## Results for crystals of four elements: degree of spin polarisation near the Fermi level and maximum atomic spin moment

The degree of spin polarisation near the Fermi level and maximum atomic spin moment of 8 crystals of four elements were computed in VASP at the AM05 level and are listed here. The crystal structures were relaxed beforehand with r2SCAN.

| crystal | structure | degree of spin polarisation (%) | max. spin moment of an atom (μB) |
|---|---|---|---|
| La2MnAlSe6 | Fm-3m | 75.76 | 3.51 |
| La2AlFeSe6 | Fm-3m | 42.10 | 2.68 |
| BaSrCo2O6 | P4/mmm | 74.27 | 1.90 |
| BaSrCo2O6 | P-6m2 | 96.06 | 0.79 |
| Sr2RuSnO6 | P4/mmm | 10.37 | 0.68 |
| Ca2LiRuO6 | I4/m | 32.93 | 0.39 |
| HfVSiC | R3m | 5.39 | 0.33 |
| ZrVSiC | R3m | 4.79 | 0.27 |

In most pairs, the crystal with the higher degree of spin polarisation near the Fermi level also has the larger maximum atomic spin moment. BaSrCo2O6 (P-6m2) and La2AlFeSe6 run against this tendency: BaSrCo2O6 (P-6m2) has the higher degree of spin polarisation near the Fermi level (96.06 % against 42.10 %), yet its maximum atomic spin moment is smaller, 0.79 μB against 2.68 μB. At 3.51 μB, the maximum atomic spin moment of La2MnAlSe6 is the largest in the set, and at 0.27 μB, that of ZrVSiC is the smallest.